### Density and volume per atom for a set of crystals of two elements

Below are the density and volume per atom of 14 crystals of two elements, all calculated in UPET at the PET-MAD-S 1.6 level.

| crystal | density (g/cm³) | volume per atom (Å³) |
|---|---|---|
| ZnTe (zinc blende) | 5.6 | 28.514 |
| AgCl (zinc blende) | 4.4 | 26.930 |
| AlSb (I-4m2) | 5.3 | 23.217 |
| SiGe11 (P3m1) | 5.0 | 22.716 |
| GaP (R-3m) | 4.1 | 20.276 |
| SrC2 (I4/mmm) | 3.2 | 19.119 |
| TiNb (I4_1/amd) | 6.6 | 17.733 |
| Cd2C (antifluorite) | 7.9 | 16.507 |
| InPt7 (Fm-3m) | 19.5 | 15.731 |
| Al3W2 (I4/mmm) | 9.8 | 15.219 |
| MoP (NiAs type) | 7.4 | 14.311 |
| TiRu3 (Immm) | 10.4 | 14.079 |
| OsO3 (ReO3 type) | 7.6 | 12.990 |
| Ag2H (CdI2 type) | 9.6 | 12.556 |

ZnTe has the largest volume per atom in the table, 28.514 Å³, and Ag2H the smallest, 12.556 Å³. Crystals with a larger volume per atom mostly have a lower density. Compare ZnTe and SrC2: the volume per atom is 28.514 Å³ against 19.119 Å³, so larger for ZnTe, but the density of ZnTe, 5.6 g/cm³, is higher than the 3.2 g/cm³ of SrC2. Mean atomic mass is 96 u for ZnTe and 37 u for SrC2. This difference is why ZnTe is denser even with the larger volume per atom.